## Elastic constant C13, volume per atom and elastic constant C11 for a set of crystals of space group P4mm

For 8 crystals of space group P4mm, the elastic constant C13, volume per atom and elastic constant C11 given here were calculated with PET-OMat-S, using UPET 0.3.1.

| crystal | C13 (GPa) | volume per atom (Å³) | C11 (GPa) |
|---|---|---|---|
| Ru4AsP | 164.6 | 14.34 | 311.2 |
| Y3Ti3Al2C2 | 57.9 | 18.77 | 182.8 |
| TiVMnCo | 124.7 | 12.49 | 316.7 |
| TiVMnFe | 101.5 | 12.38 | 392.5 |
| Na2Al2SiAs | 21.0 | 21.90 | 54.4 |
| ZrInNiAu | 71.6 | 18.72 | 120.8 |
| TiZn2Ni2Au | 127.5 | 13.82 | 138.4 |
| Ni3PdPt4 | 179.9 | 13.88 | 288.1 |

In general, the elastic constant C11 tends to be lower where the volume per atom is larger, though not in every case. Not every pair follows the pattern. For Ru4AsP and TiZn2Ni2Au, the volumes per atom are 14.34 Å³ and 13.82 Å³, so Ru4AsP has the larger volume per atom, yet the elastic constants C11 are 311.2 GPa and 138.4 GPa, and the elastic constant C11 of Ru4AsP is the higher one. A similar volume per atom does not mean a similar elastic constant C11 here: TiZn2Ni2Au and Ni3PdPt4 have volumes per atom of 13.82 Å³ and 13.88 Å³, but elastic constants C11 of 138.4 GPa and 288.1 GPa. TiVMnFe shows the highest elastic constant C11 in the table (392.5 GPa), while the lowest belongs to Na2Al2SiAs (54.4 GPa).